Minimum direct gaps of crystals that contain sodium

We calculated the minimum direct gaps of 12 crystals that contain sodium with PBEsol, using GPAW, and collect the values below. No calculation was needed for the mean atomic mass, which follows from the formula.

\begin{tabular}{lrrr}
\hline
crystal & structure & minimum direct gap (eV) & mean atomic mass (u) \\
\hline
K3NaCr2O8 & P-3m1 & 2.96 & 26.6 \\
RbNaCO3 & P3m1 & 2.97 & 28.1 \\
NaPb2BiO6 & P4mm & 0.78 & 74.2 \\
NaLaSn2O6 & P4/mmm & 2.30 & 49.5 \\
Na2Se & antifluorite & 2.01 & 41.7 \\
CsNa2CuSe2 & P4mm & 0.45 & 66.7 \\
NaLiC2 & Imm2 & 3.40 & 13.5 \\
Na2HF & P4/mmm & 4.81 & 16.5 \\
NaSbS2 & R-3m & 1.15 & 52.2 \\
NaAlO2 & P6\_3/mmc & 1.79 & 20.5 \\
CsNaGeCl6 & F-43m & 1.46 & 49.0 \\
NaLaTi2O6 & Amm2 & 2.16 & 35.4 \\
\hline
\end{tabular}

Na2HF reaches the largest minimum direct gap in the table (4.81 eV), while CsNa2CuSe2 has the smallest (0.45 eV). As the minimum direct gap grows, the mean atomic mass tends to fall, though not in every case. Compare NaLaSn2O6 and NaAlO2: the minimum direct gap is 2.30 eV for NaLaSn2O6 and 1.79 eV for NaAlO2, while the mean atomic mass is 49.5 u and 20.5 u. Against the tendency, the mean atomic mass of NaLaSn2O6 is higher.

Calculations of this kind do not show whether all of these crystals can be made. Some exist only on paper.